Crystals of space group P3m1 that contain sulfur: calculated band gaps

The band gaps given here for 9 crystals of space group P3m1 that contain sulfur are results of r2SCAN calculations run in GPAW. The structures were not relaxed with the method used here but with PBE. The mean atomic mass is fixed by the formula of each crystal.

```
crystal    mean atomic mass (u)  band gap (eV)
ZnPb2Te2S                127.84            1.1
Mg3TeSeS                  51.92            2.0
Cd3SeS2                   80.05            1.1
MgHgS2                    72.25            1.2
Mg3Se2S                   43.82            3.3
MgZnS2                    38.45            2.9
MnHgS2                    79.91            0.2
ZnHgS2                    82.52            0.8
MgCdS2                    50.21            2.4
```

- The band gap ranges from 0.2 eV for MnHgS2 to 3.3 eV for Mg3Se2S.
- The mean atomic mass tends to fall as the band gap rises across the table.
- An exception appears when ZnPb2Te2S is compared with MnHgS2. With a band gap of 1.1 eV against 0.2 eV, ZnPb2Te2S has the larger band gap, while its mean atomic mass (127.84 u) is higher than that of MnHgS2 (79.91 u).
- Down the group, MgZnS2 2.9 eV, MgCdS2 2.4 eV, MgHgS2 1.2 eV, the band gap decreases at every step.